## Point defects in crystals that contain fluorine and their calculated substitution energy, distance to the site's neighbours, maximum gap near the Fermi level and change in volume per atom

The table summarizes the substitution energy, distance to the site's neighbours, maximum gap near the Fermi level and change in volume per atom computed for 9 point defects in crystals that contain fluorine, using the PBE method as implemented in VASP.

| crystal | crystal structure | defect | substitution energy (eV) | mean distance to neighbours (Å) | max. gap near the Fermi level (eV) | change in volume (%) |
|---|---|---|---|---|---|---|
| SnF2 | P4_12_12 | Li-doped, cell of 24 atoms | -0.3 | 2.02 | 3.27 | -6.8 |
| CaMgF4 | I4_1md | Au-doped, cell of 24 atoms | 9.6 | 2.30 | 2.33 | 0.1 |
| MgF2 | P4_2/mnm | S-doped, +1.5% biaxial strain in the (001) plane, cell of 24 atoms | 6.9 | 2.33 | 3.47 | 3.2 |
| Rb2KGaF6 | Fm-3m | Na-doped, cell of 40 atoms | 0.1 | 2.46 | 5.80 | -3.0 |
| CaCdF4 | P4/mmm | Na-doped, cell of 24 atoms | 1.3 | 2.47 | 4.64 | 0.3 |
| CsKF2 | P4/mmm | Sr-doped, cell of 32 atoms | -0.4 | 2.48 | 4.75 | -0.1 |
| BaSrF4 | R-3m | Ca-doped, cell of 24 atoms | 0.3 | 2.50 | 6.34 | -1.9 |
| CsHF2 | I4/mcm | K-doped, cell of 32 atoms | 0.1 | 2.94 | 6.54 | -3.3 |
| KNaTiF6 | F-43m | Rb-doped, cell of 36 atoms | 0.0 | 3.02 | 4.76 | 1.0 |

As a general tendency, crystals whose maximum gap near the Fermi level is larger also have a larger distance to the site's neighbours. An exception is provided by Na-doped Rb2KGaF6 and Sr-doped CsKF2: Na-doped Rb2KGaF6 has the larger maximum gap near the Fermi level (5.80 eV against 4.75 eV), yet its distance to the site's neighbours is smaller (2.46 Å against 2.48 Å). Another deviation is observed for Ca-doped BaSrF4 relative to Rb-doped KNaTiF6. The maximum gap near the Fermi level of Ca-doped BaSrF4 is larger, at 6.34 eV compared with 4.76 eV, whereas its distance to the site's neighbours is smaller, at 2.50 Å compared with 3.02 Å.